Calculated formation energy and net spin moment per atom of crystals that contain manganese

This table contains 10 crystals that contain manganese together with their formation energy and net spin moment per atom, each calculated with PBE+U as implemented in VASP.

| crystal | formation energy (eV/atom) | net moment per atom (μB) |
|---|---|---|
| VMn4CdO8 (C2) | -2.043 | 0.00 |
| Ba4MnCoO6 (Cc) | -2.523 | 0.17 |
| BaCa2Mn2O7 (Cmcm) | -2.600 | 0.00 |
| GdMn4Si2 (Pnnm) | -0.430 | 0.90 |
| VMnFeO4 (C2/c) | -2.084 | 0.29 |
| KNaMnF5 (C2/m) | -2.938 | 0.50 |
| GdHfMn4 (P6_3/mmc) | 0.013 | 0.59 |
| MnFe3Sb8O16 (C222) | -1.748 | 0.04 |
| MnNiSnO4 (Imma) | -1.745 | 0.00 |
| CaMn4Fe3O12 (R-3) | -1.911 | 0.00 |

The data give no indication of a systematic dependence of the net spin moment per atom on the formation energy. The 7 crystals that contain oxygen have a mean net spin moment per atom of 0.07 μB, compared with 0.66 μB for the others.